Here we look at 10 crystals that contain aluminium. For each one, AM05 calculations in VASP 6.6.1 gave the formation energy, density of states near the Fermi level and volume per atom shown in the table.

| crystal | structure | formation energy (eV/atom) | DOS within 0.2 eV of the Fermi level (states/eV per atom) | volume per atom (Å³) |
|---|---|---|---|---|
| AlIr3 | Cu3Au type | -0.316 | 1.014 | 13.88 |
| NbAlNiRu | P4mm | -0.392 | 0.860 | 13.75 |
| AlCo2Mo | Cmmm | -0.174 | 0.799 | 12.09 |
| AlNiAgPt | F-43m | -0.342 | 0.505 | 13.93 |
| AlGa4 | P4/nbm | 0.050 | 0.396 | 18.24 |
| TiAlCuPt | F-43m | -0.715 | 0.389 | 14.07 |
| Al3Ru2 | P-3m1 | -0.385 | 0.372 | 15.21 |
| Al2Au | CdI2 type | -0.224 | 0.253 | 16.53 |
| AlAu2 | I4/mmm | -0.353 | 0.238 | 16.05 |
| Al3CuPt | P3m1 | -0.580 | 0.198 | 15.31 |

Where the volume per atom is larger, the density of states near the Fermi level is usually lower. One pair that goes against it is AlGa4 (volume per atom 18.24 Å³, density of states near the Fermi level 0.396 states/eV per atom) and Al3CuPt (volume per atom 15.31 Å³, density of states near the Fermi level 0.198 states/eV per atom). AlGa4 has the larger volume per atom, yet its density of states near the Fermi level is higher. Not all of these crystals may be possible to make, and calculations of this kind cannot decide that. Some exist only on paper.